Table of minimum direct gap, surface energy and electron affinity for films that contain yttrium

The table lists the minimum direct gap, surface energy and electron affinity of 9 films that contain yttrium, calculated with PBEsol in VASP 6.6.1.

```
crystal         crystal structure    film  minimum direct gap (eV)  surface energy (J/m²)  electron affinity (eV)
Y2Sc3N5(010)                 Immm   4.7 Å                    0.439                    1.1                   2.665
LaLuY2O6(010)                  Cm   3.6 Å                    2.839                    1.1                   1.880
YTaO4(010)                   P2/c  10.8 Å                    4.190                    0.7                   3.532
YAgTe2(100)               P-42_1m  17.3 Å                    0.629                    0.5                   4.618
YTlS2(11-20)                 R-3m   5.9 Å                    1.204                    0.8                   3.379
Y2Si3N4O3(100)            P-42_1m   7.6 Å                    1.430                    2.6                   3.089
Ba2YTaO6(110)               Fm-3m  11.9 Å                    2.471                    1.4                   2.769
La3YO6(010)                    Cm   5.8 Å                    2.625                    1.2                   1.264
Y2Sc2InN5(110)               I4mm   7.0 Å                    0.899                    1.0                   2.594
```

- In this table, the electron affinity and the minimum direct gap show no clear relation.
- In this set, Y2Sc3N5(010) has the smallest minimum direct gap, 0.439 eV, and YTaO4(010) the largest, 4.190 eV.
- The mean minimum direct gap is 2.711 eV for the 5 crystals that contain oxygen and 0.793 eV for all others.